## Volume per atom, bulk modulus and density for crystals that contain palladium

Here is what I got for 8 crystals that contain palladium. The table lists their volume per atom, bulk modulus and density, all calculated with PBE in VASP.

| crystal | structure | volume per atom (Å³) | bulk modulus (GPa) | density (g/cm³) |
|---|---|---|---|---|
| PdIr3 | Cu3Au type | 14.7 | 299 | 19.3 |
| Fe2PdPt | P4/mmm | 13.9 | 184 | 12.3 |
| Fe3Pd2Pt | P4/mmm | 13.9 | 179 | 11.5 |
| Pd3Sn | Cu3Au type | 16.5 | 150 | 11.0 |
| Ni3Pd | Cmmm | 12.1 | 184 | 9.7 |
| PdSb | rock salt | 21.4 | 99 | 8.9 |
| YPdBi | half-Heusler | 25.4 | 78 | 8.8 |
| SrGa2Pd2 | I4/mmm | 20.8 | 63 | 7.0 |

I get the highest density for PdIr3, 19.3 g/cm³, and the lowest density for SrGa2Pd2, 7.0 g/cm³. As a rough trend, the entries with a higher density also have a higher bulk modulus. One case that doesn't fit is Fe3Pd2Pt compared with Ni3Pd. The density of Fe3Pd2Pt is 11.5 g/cm³ and that of Ni3Pd is 9.7 g/cm³, but the bulk modulus of Fe3Pd2Pt (179 GPa) is lower than the 184 GPa of Ni3Pd.

PBE usually gives volumes slightly larger than measured, so the densities come out slightly too low.